For 15 gallium vacancies, the table gives the maximum shift of a host atom and outward shift of the neighbours as obtained from PBE calculations carried out with VASP.

```
crystal     crystal structure                                      defect  max. shift of a host atom (Å)  mean outward shift of neighbours (Å)
GaAlP2                   P3m1  Ga vacancy (site 2 of 2), cell of 31 atoms                            0.0                                -0.029
GaCu3                P6_3/mmc                Ga vacancy, cell of 23 atoms                            0.1                                -0.031
GaPb3                P6_3/mmc                Ga vacancy, cell of 23 atoms                            0.1                                 0.013
AlGa3AsP3                 R3m  Ga vacancy (site 3 of 3), cell of 31 atoms                            0.1                                -0.042
Al2GaAsP2                P3m1                Ga vacancy, cell of 23 atoms                            0.2                                -0.171
GaAlAs2                   R3m                Ga vacancy, cell of 27 atoms                            0.2                                -0.190
AlGa2As2P               I-4m2                Ga vacancy, cell of 29 atoms                            0.3                                -0.159
ScAlGa2N4                P3m1  Ga vacancy (site 1 of 2), cell of 31 atoms                            0.3                                 0.229
AlGa3In2P6                 Cm  Ga vacancy (site 3 of 3), cell of 23 atoms                            0.3                                -0.130
GaInO3                    R3c                Ga vacancy, cell of 39 atoms                            0.3                                 0.221
MnGa2O4                spinel                Ga vacancy, cell of 27 atoms                            0.3                                 0.245
Ga5InP6                    Cm  Ga vacancy (site 4 of 5), cell of 23 atoms                            0.4                                -0.160
GaInN2                   P3m1  Ga vacancy (site 3 of 3), cell of 35 atoms                            0.4                                 0.394
Ga4PN3                   P3m1  Ga vacancy (site 2 of 4), cell of 31 atoms                            0.5                                 0.161
AlGaS3                   C2/m                Ga vacancy, cell of 29 atoms                            0.7                                -0.047
```

The maximum shift of a host atom does not follow the outward shift of the neighbours in any recognisable way here. The outward shift of the neighbours ranges from -0.190 Å for the Ga vacancy in GaAlAs2 to 0.394 Å for the Ga vacancy in GaInN2.